Calculated density, density of states near the Fermi level and lattice parameter a for crystals of space group P6/mmm that contain boron

This table contains 6 crystals of space group P6/mmm that contain boron with their density, density of states near the Fermi level and lattice parameter a, calculated with WC in Quantum ESPRESSO 7.5. The mean atomic mass is not a calculated result. It follows from the chemical formula.

| crystal | density (g/cm³) | DOS within 0.2 eV of the Fermi level (states/eV per atom) | mean atomic mass (u) | a (Å) |
|---|---|---|---|---|
| HfTiB4 | 8.2 | 0.12 | 45 | 3.07 |
| NbB2 | 6.9 | 0.34 | 38 | 3.09 |
| ScCo3B2 | 6.8 | 0.51 | 41 | 4.83 |
| ScNi3B2 | 6.6 | 0.64 | 40 | 4.79 |
| ScFe3B2 | 6.3 | 0.79 | 39 | 4.88 |
| YB2 | 5.2 | 0.33 | 37 | 3.28 |

The largest lattice parameter a in the table is that of ScFe3B2 (4.88 Å), the smallest that of HfTiB4 (3.07 Å). Crystals with a larger lattice parameter a tend to have a higher density of states near the Fermi level. ScCo3B2 departs from the tendency relative to ScNi3B2: lattice parameter a 4.83 Å against 4.79 Å, density of states near the Fermi level 0.51 states/eV per atom against 0.64 states/eV per atom. Its density of states near the Fermi level is thus lower although its lattice parameter a is larger.